# Worked example: band gaps of crystals that contain gallium

Using FLEUR MaX-R8.1 at the PBEsol level, we computed the band gaps of 8 crystals that contain gallium. The table collects these results. Keep in mind that the geometries come from a PBE relaxation carried out beforehand. No calculation is behind the mean atomic mass. The formula of each crystal determines it.

| crystal | structure | mean atomic mass (u) | band gap (eV) |
|---|---|---|---|
| GaAlN2 | Pmn2_1 | 31.18 | 2.696 |
| Sc3GaN4 | Cmmm | 32.58 | 0.459 |
| ScGa3N4 | Pm-3m | 38.77 | 0.000 |
| Y3GaN4 | P3m1 | 49.06 | 0.803 |
| Ga3In | Pmmm | 81.00 | 0.000 |
| ScGaSb2Te5Se | Pm | 107.52 | 0.405 |
| GaAu | Pnma | 133.35 | 0.000 |
| GaTlBiI | P6_3mc | 152.50 | 0.000 |

Among the crystals that contain nitrogen, 4 in number, the band gap averages 0.990 eV. The other crystals average 0.101 eV. Crystals with a higher mean atomic mass mostly have a smaller band gap, although this is a tendency rather than a strict rule. Compare ScGaSb2Te5Se with ScGa3N4. Although ScGaSb2Te5Se has the higher mean atomic mass of the two (107.52 u against 38.77 u), its band gap of 0.405 eV is larger than the 0.000 eV of ScGa3N4.